### Computed density of states near the Fermi level and work function for films with (111) faces

Here are the density of states near the Fermi level and work function of 6 films with (111) faces. None of these values is taken from experiment: each comes from my own PW91 calculation in SIESTA. All structures were first relaxed with PBEsol, and I used them as they were.

| crystal | crystal structure | film | DOS within 0.2 eV of the Fermi level (states/eV per atom) | work function (eV) |
|---|---|---|---|---|
| MnPt3(111) | Cu3Au type | 6.7 Å | 1.0 | 5.3 |
| NiAs2(111) | fluorite | 13.4 Å | 0.5 | 4.8 |
| Fe3Pt(111) | Cu3Au type | 8.5 Å | 1.2 | 4.7 |
| MnNi3(111) | Cu3Au type | 6.1 Å | 1.1 | 4.6 |
| Ta3Cu(111) | Cu3Au type | 7.0 Å | 1.0 | 4.4 |
| ScIn3(111) | Cu3Au type | 5.1 Å | 1.0 | 3.5 |

Among these crystals, the work function of MnPt3(111) is largest, at 5.3 eV, while that of ScIn3(111) is smallest, at 3.5 eV. Sorting the crystals by work function does not bring their density of states near the Fermi level into any recognisable order.